MACE calculations with MACE-MPA-0+D3(BJ) supplied the change in volume per atom, distance to the site's neighbours and substitution energy of the 13 bismuth-doped crystals tabulated below.

```
crystal     crystal structure                      defect  change in volume (%)  mean distance to neighbours (Å)  substitution energy (eV)
Ga4TeSe2S                P3m1  Bi-doped, cell of 32 atoms                  -0.6                            2.695                      1.03
WMo3Te2Se6               P3m1  Bi-doped, cell of 36 atoms                  -0.1                            2.886                      0.86
TiSn3Se8                P-3m1  Bi-doped, cell of 36 atoms                   0.4                            2.864                      0.77
Sb2Te2S                    P1  Bi-doped, cell of 30 atoms                   0.8                            2.794                     -0.19
Sb2TeSe2                  R3m  Bi-doped, cell of 35 atoms                   0.8                            2.952                     -0.36
Sb2S3                    C2/m  Bi-doped, cell of 30 atoms                   0.8                            3.009                      0.88
Ti2Sn2SeS7               P3m1  Bi-doped, cell of 36 atoms                   0.9                            2.726                      1.26
HgSe                   P3_221  Bi-doped, cell of 24 atoms                   1.1                            2.774                      0.81
SnC               zinc blende  Bi-doped, cell of 32 atoms                   1.3                            2.318                      1.69
ZrHf2Se6                P-3m1  Bi-doped, cell of 36 atoms                   2.3                            2.840                      3.95
WSeS                    P-6m2  Bi-doped, cell of 24 atoms                   4.4                            2.692                      4.78
Si3Ge3N8                   R3  Bi-doped, cell of 28 atoms                   4.9                            2.182                      3.38
Si3N4                   Fd-3m  Bi-doped, cell of 28 atoms                   6.1                            2.154                      8.95
```

A higher substitution energy goes, on the whole, with a larger change in volume per atom. Compared with Bi-doped Sb2Te2S, Bi-doped Ga4TeSe2S has a higher substitution energy, 1.03 eV against -0.19 eV. Even so, its change in volume per atom of -0.6 % is smaller than that of Bi-doped Sb2Te2S, 0.8 %. Between Bi-doped Sb2TeSe2, at -0.36 eV, and Bi-doped Si3N4, at 8.95 eV, lie all other substitution energies of the table. Averaged over the 3 crystals that contain antimony, the substitution energy is 0.11 eV, against 2.75 eV for the rest.

Neutral defects are assumed throughout, with energies for atoms exchanged with the pure elements.